**Screening of point defects in crystals that contain oxygen: outward shift of the neighbours and maximum shift of a host atom**

The table below lists the outward shift of the neighbours and maximum shift of a host atom of 10 point defects in crystals that contain oxygen, calculated with LDA in VASP.

\begin{tabular}{lrrrr}
\hline
crystal & crystal structure & defect & mean outward shift of neighbours (Å) & max. shift of a host atom (Å) \\
\hline
Ba2CaOsO6 & Fm-3m & Ca-on-Ba antisite, cell of 30 atoms & -0.03 & 0.6 \\
KLiMnO2 & C2/m & Li vacancy, cell of 29 atoms & 0.22 & 0.4 \\
Al4GaCuO8 & F-43m & O vacancy (next to 3 Al and 1 Ga), cell of 27 atoms & -0.03 & 0.4 \\
ZrPbBi2O6 & R3 & Pb-on-Bi antisite (site 2 of 2), cell of 30 atoms & 0.14 & 0.3 \\
Mg2ZnCdO4 & P3m1 & Cd vacancy, cell of 31 atoms & 0.06 & 0.3 \\
Sr3ZrTi2O9 & P-3m1 & Zr-on-Ti antisite, cell of 30 atoms & 0.09 & 0.1 \\
Ba2ZrTiO6 & Fm-3m & Ti vacancy, cell of 39 atoms & 0.11 & 0.1 \\
Re3MoO12 & Im-3m & Re vacancy, cell of 31 atoms & 0.09 & 0.1 \\
Ba2TiSnO6 & Fm-3m & Ba vacancy, cell of 29 atoms & 0.05 & 0.1 \\
HfGeSn2O8 & Cmm2 & Hf-on-Sn antisite (site 2 of 2), cell of 24 atoms & 0.00 & 0.0 \\
\hline
\end{tabular}

No clear relation between outward shift of the neighbours and maximum shift of a host atom is apparent in this table.